Calculations with HSE06@PBE in GPAW gave the band gaps of 13 crystals of three elements. These values are collected in the table. The structures used here come from an earlier relaxation with PBEsol. The column of mean atomic mass is not output of the calculations. It is taken from the formula.

| crystal | band gap (eV) | mean atomic mass (u) |
|---|---|---|
| Li9PN2 (R-3m) | 1.90 | 10 |
| ZnSiN2 (P3m1) | 2.23 | 30 |
| CdSiO3 (Cm) | 2.46 | 38 |
| GeSb2O6 (P-31m) | 2.53 | 46 |
| SnPbO3 (R3c) | 2.68 | 75 |
| CsNaH2 (R-3m) | 3.14 | 39 |
| AlGa2N3 (R3) | 3.93 | 35 |
| NbBiO4 (Pnna) | 4.45 | 61 |
| Cs2RbI3 (I4/mmm) | 4.86 | 122 |
| Ca3As2O8 (R-3m) | 5.90 | 31 |
| SiGeO4 (P1) | 6.16 | 27 |
| CsAlO2 (Fd-3m) | 6.22 | 48 |
| NaInF4 (R-3m) | 6.37 | 36 |

The table shows no clear relation between the mean atomic mass and the band gap. In band gap, NaInF4 leads the table with 6.37 eV. Li9PN2 comes last with 1.90 eV. Of the crystals listed, 3 contain nitrogen. Their band gap averages 2.69 eV, against 4.48 eV for the others.